## Comparison of band gap and effective electron mass across crystals that contain germanium

For 8 crystals that contain germanium, the band gap and effective electron mass were calculated with LDA, using VASP 6.6.1, and the results are collected in the following table. Before the values were computed, the structures were relaxed with PBEsol. The column of mean atomic masses was derived from the formulas, not from the calculations.

| crystal | band gap (eV) | electron mass (mₑ) | mean atomic mass (u) |
|---|---|---|---|
| Si2GeO6 (C2) | 4.57 | 0.519 | 24.98 |
| SiGe2CN4O2 (P1) | 3.60 | 0.600 | 27.34 |
| Si3GeSeN4O (P1) | 3.46 | 0.687 | 30.79 |
| GeSO3 (P2_1/m) | 3.12 | 0.781 | 30.54 |
| TiSi2Ge3N8 (Pm) | 2.06 | 1.397 | 31.00 |
| Y2GeS4 (I-4m2) | 0.98 | 0.382 | 54.10 |
| Ti2Pt2SiGe (R3m) | 0.87 | 0.529 | 97.77 |
| Ge3Sn3N8 (R3) | 0.72 | 0.133 | 49.01 |

As a rule, though not without exceptions, the band gap is smaller for those crystals whose mean atomic mass is higher. If Si3GeSeN4O is compared with GeSO3, the tendency is seen to be reversed. The mean atomic mass of Si3GeSeN4O (30.79 u) is higher than that of GeSO3 (30.54 u), whereas its band gap (3.46 eV) is larger than that of GeSO3 (3.12 eV). The band gap ranges from 0.72 eV for Ge3Sn3N8 to 4.57 eV for Si2GeO6.